**Calculated shear modulus, volume per atom and elastic constant C44 of crystals that contain nickel**

Listed below are the shear modulus, volume per atom and elastic constant C44 of 9 crystals that contain nickel, each computed at the EAM level with LAMMPS.

| crystal | structure | shear modulus (GPa) | volume per atom (Å³) | C44 (GPa) |
|---|---|---|---|---|
| TiNi | CsCl type | 42.92 | 14.2 | 93 |
| Co10NiAg | P3m1 | 58.20 | 11.7 | 54 |
| FeNi2Pt2 | R-3m | 53.80 | 12.8 | 53 |
| FeCo3Ni3Pt | P4mm | 60.53 | 11.3 | 108 |
| CoNiCu | I4mm | 70.78 | 11.3 | 104 |
| NiCu6Pt | P4/mmm | 59.43 | 11.6 | 91 |
| Al5CoNi4 | P4/m | 78.73 | 11.4 | 118 |
| AlNi2W | Heusler | 48.49 | 13.7 | 78 |
| NiMo2 | I4/mcm | 128.09 | 14.2 | 131 |

Crystals with a higher elastic constant C44 generally had a higher shear modulus, although the trend was not strict. For TiNi and Co10NiAg, the relation was reversed: TiNi had the higher elastic constant C44 (93 GPa, compared with 54 GPa), yet its shear modulus (42.92 GPa) was lower than that of Co10NiAg (58.20 GPa). Of the crystals in the table, NiMo2 had the highest shear modulus (128.09 GPa) and TiNi the lowest shear modulus (42.92 GPa).